## Crystals that contain tellurium and their density, formation energy and volume per atom

Here we compare 9 crystals that contain tellurium. For each, the table gives the density, formation energy and volume per atom. These were calculated with LDA, using SIESTA.

```
crystal              density (g/cm³)  formation energy (eV/atom)  volume per atom (Å³)
Pt3Te4 (R-3m)                 11.328                       -0.25                 22.94
HgSnPb2Te3Se (Pm)              8.410                       -0.33                 29.51
PbBi6Te10 (R-3m)               8.025                       -0.25                 33.32
BiAsTe2Se (R3m)                7.203                       -0.17                 28.50
SbAsTe2S (R3m)                 6.174                       -0.17                 26.03
Sc4Te5Se (Cm)                  5.694                       -1.21                 26.16
LiInTe2 (P3m1)                 5.042                       -0.52                 31.04
MgZn2TeSe2 (Cmc2_1)            4.929                       -0.69                 24.74
Al4TeSe2S (R3m)                3.569                       -0.65                 24.75
```

The volume per atom is largest for PbBi6Te10 (33.32 Å³). It is smallest for Pt3Te4 (22.94 Å³). The volume per atom and the formation energy show no clear relation in this table. SbAsTe2S and Sc4Te5Se are a useful pair. They share nearly the same volume per atom (26.03 Å³ and 26.16 Å³). Yet their formation energy is clearly different (-0.17 eV/atom and -1.21 eV/atom).